The table lists the minimum direct gap, electron affinity and ionisation energy of 6 films that contain lead, calculated with revPBE in Quantum ESPRESSO. Structural relaxation was carried out separately, with PBEsol, before these values were calculated.

| crystal | crystal structure | film | minimum direct gap (eV) | electron affinity (eV) | ionisation energy (eV) |
|---|---|---|---|---|---|
| PbSe(001) | – | 9 Å, Pb at the surface | 0.9 | 3.511 | 4.389 |
| Mg2PbSe3(001) | – | 9 Å, Mg at the surface | 0.7 | 4.569 | 4.951 |
| Ba2PbSe3(001) | – | 9 Å, Ba at the surface | 1.4 | 2.234 | 3.593 |
| SnPbTeSe(11-20) | R3m | 8.7 Å | 0.9 | 3.641 | 4.442 |
| Sr2PbSe3(001) | – | 9 Å, Sr at the surface | 1.3 | 2.658 | 3.994 |
| ZrTiPb2O6(010) | Amm2 | 16.0 Å | 2.6 | 2.759 | 5.310 |

The largest minimum direct gap here belongs to ZrTiPb2O6(010) (2.6 eV), and the smallest to Mg2PbSe3(001) (0.7 eV). There is a broad tendency for the electron affinity to fall as the minimum direct gap rises, with some exceptions. ZrTiPb2O6(010) and Ba2PbSe3(001) run against this trend. The minimum direct gap of ZrTiPb2O6(010) is larger (2.6 eV versus 1.4 eV), while its electron affinity is larger (2.759 eV versus 2.234 eV).